Change in volume per atom and distance to the site's neighbours of point defects in crystals that contain silicon

This entry collects change in volume per atom and distance to the site's neighbours for 12 point defects in crystals that contain silicon. None of the values is measured: I calculated all of them in VASP with PBEsol.

| crystal | crystal structure | defect | change in volume (%) | mean distance to neighbours (Å) |
|---|---|---|---|---|
| Si3Ge3N8 | R-3m | B-doped, cell of 28 atoms | -2.34 | 1.92 |
| SiC | P6_3mc | 25% N | -1.81 | 1.88 |
| HfTiSi2 | P2_1/m | 12.5% W | -1.41 | 2.63 |
| Si3Sn | P3m1 | Al-doped, cell of 36 atoms | -0.88 | 2.43 |
| Si5Ge2 | R-3m | 8.33% Ga | -0.01 | 2.39 |
| SiSn | P-3m1 | 25% P | 0.49 | 2.59 |
| Si3Ge3Sn2 | P3m1 | Bi-doped, cell of 32 atoms | 1.05 | 2.68 |
| CaSi | Cmcm | Sb-doped, cell of 32 atoms | 1.43 | 2.70 |
| Sr2SiCN4 | C2/m | Ga-doped, cell of 32 atoms | 1.44 | 1.73 |
| W3MoSi8 | P2/m | Hf-doped, cell of 24 atoms | 2.01 | 2.66 |
| SiGeN2O | P2_1 | 12.5% S | 4.12 | 2.30 |
| Si3SnO8 | Cmmm | Ag-doped, cell of 24 atoms | 7.06 | 2.02 |

Between change in volume per atom and distance to the site's neighbours there is no evident link in these data. The change in volume per atom hardly differs between Sb-doped CaSi (1.43 %) and Ga-doped Sr2SiCN4 (1.44 %), yet the distance to the site's neighbours does: 2.70 Å against 1.73 Å.